# Density and lattice parameter a for crystals of space group Fm-3m that contain boron

The table lists 10 crystals of space group Fm-3m that contain boron. For each, it gives the density and lattice parameter a. The values were calculated with PBEsol in VASP.

| crystal | density (g/cm³) | a (Å) |
|---|---|---|
| KB3H3 | 1.502 | 8.70 |
| CsB3H3 | 2.667 | 9.43 |
| ScB12 | 2.889 | 7.38 |
| ZrB12 | 3.669 | 7.37 |
| Sc6InSnB2 | 4.422 | 9.24 |
| GdB12 | 4.566 | 7.47 |
| LaGdB12 | 5.090 | 8.22 |
| Sc6TlSnB2 | 5.184 | 9.23 |
| ThB12 | 5.554 | 7.56 |
| Ni20Sn3B6 | 9.004 | 10.56 |

Of all the crystals, Ni20Sn3B6 reached the largest lattice parameter a: 10.56 Å. ZrB12 had the smallest lattice parameter a: 7.37 Å. In these crystals, the density did not follow the lattice parameter a in any clear way. The mean lattice parameter a was 9.68 Å for the 3 crystals that contain tin. It was 8.02 Å for all other crystals.